We used UPET with PET-MAD-S 1.6 to calculate the density and mean nearest-neighbour distance of 16 crystals that contain nitrogen. The table shows what came out. Unlike the other columns, the mean atomic mass is taken from the formula and not from the calculations.

```
crystal             mean atomic mass (u)  density (g/cm³)  mean nearest-neighbour distance (Å)
Sc2AlN3 (I4/mmm)                      26             4.23                               2.0744
Ti2VCN2 (P-3m1)                       31             5.47                               2.0995
Li2Pd2PtSN8 (C2/m)                    40             6.32                               1.8804
Sc2AgGeN4 (P-6m2)                     41             5.25                               2.0351
Mo2Sn2N5F5 (Pm)                       42             4.69                               1.9238
ScIn2BN4 (P3m1)                       43             5.42                               1.9244
SrZnNF (P4/nmm)                       47             5.42                               2.2742
Zn2GeSnN4 (Pc)                        47             6.33                               1.9463
YAlIn2N4 (R3m)                        50             6.96                               2.2580
Ga5In3N8 (P3m1)                       50             6.47                               1.9859
Sc3In5N8 (Cmm2)                       51             5.60                               2.1341
TaNb4C2N3 (Pm)                        62             9.22                               2.2357
Hf5SiN8 (R-3m)                        74             9.95                               2.0380
Ga3In2As4N (R3m)                      75             5.61                               2.3443
TaMoN2 (C2/m)                         76            12.15                               2.1807
ZrWN (P3m1)                           96            11.50                               2.1812
```

The density ranges from 4.23 g/cm³ for Sc2AlN3 up to 12.15 g/cm³ for TaMoN2. Crystals with a higher mean atomic mass mostly also have a higher density.

One case that goes against this is SrZnNF compared with Li2Pd2PtSN8. With a mean atomic mass of 47 u against 40 u, SrZnNF has the higher mean atomic mass, but its density of 5.42 g/cm³ is lower than the 6.32 g/cm³ of Li2Pd2PtSN8. SrZnNF has heavier atoms than Li2Pd2PtSN8 but still the lower density. The reason is the volume per atom: 14.25 Å³ for SrZnNF compared with 10.62 Å³ for Li2Pd2PtSN8. The same thing happens with Ga3In2As4N and YAlIn2N4. Even though Ga3In2As4N has the higher mean atomic mass, at 75 u versus 50 u, its density is lower: 5.61 g/cm³ for Ga3In2As4N and 6.96 g/cm³ for YAlIn2N4. Density is the mean atomic mass over the volume per atom. For Ga3In2As4N the atoms are heavier than for YAlIn2N4, but they also take up more room (22.29 Å³ against 11.97 Å³), and this is why Ga3In2As4N ends up less dense.